### Crystals of three elements compared by maximum zone-centre phonon frequency without LO shift, formation energy and transverse speed of sound

Values for maximum zone-centre phonon frequency without LO shift, formation energy and transverse speed of sound of 13 crystals of three elements come from PET-MAD-S 1.6 calculations run in UPET 0.3.1.

| crystal | structure | max. phonon at Γ, no LO shift (cm⁻¹) | formation energy (eV/atom) | transverse speed of sound (km/s) |
|---|---|---|---|---|
| Hf2Te3Se | Pm | 197 | -1.1355 | 1.4 |
| BeAgSb | P6_3mc | 432 | 0.1945 | 1.6 |
| Pb2SeS | C2/m | 202 | -0.6916 | 1.8 |
| PaInRu2 | Heusler | 164 | -0.5499 | 2.0 |
| ScInTe2 | R-3m | 226 | -1.0209 | 2.1 |
| LiBeSb | P6_3/mmc | 537 | -0.2641 | 2.6 |
| Mg4TeS3 | Cm | 345 | -1.4846 | 2.6 |
| GeSn3C2 | P3m1 | 598 | 0.6956 | 2.7 |
| TiWN | P4/nmm | 554 | -0.3785 | 3.0 |
| Ta4NbP5 | P-6m2 | 417 | -1.0337 | 3.3 |
| Hf3CdN4 | Pm-3m | 542 | -1.3618 | 3.4 |
| Sc5GaN6 | Cm | 678 | -1.8010 | 4.0 |
| YAlN2 | C2/m | 735 | -1.4309 | 4.5 |

The highest transverse speed of sound belongs to YAlN2 (4.5 km/s) and the lowest to Hf2Te3Se (1.4 km/s). Crystals with a higher transverse speed of sound mostly have a higher maximum zone-centre phonon frequency without LO shift too. One exception is ScInTe2. Its transverse speed of sound is higher than that of BeAgSb (2.1 km/s vs 1.6 km/s), but its maximum zone-centre phonon frequency without LO shift is lower (226 cm⁻¹ vs 432 cm⁻¹). Averaged over the 4 crystals that contain nitrogen, the transverse speed of sound is 3.7 km/s, against 2.2 km/s for the rest.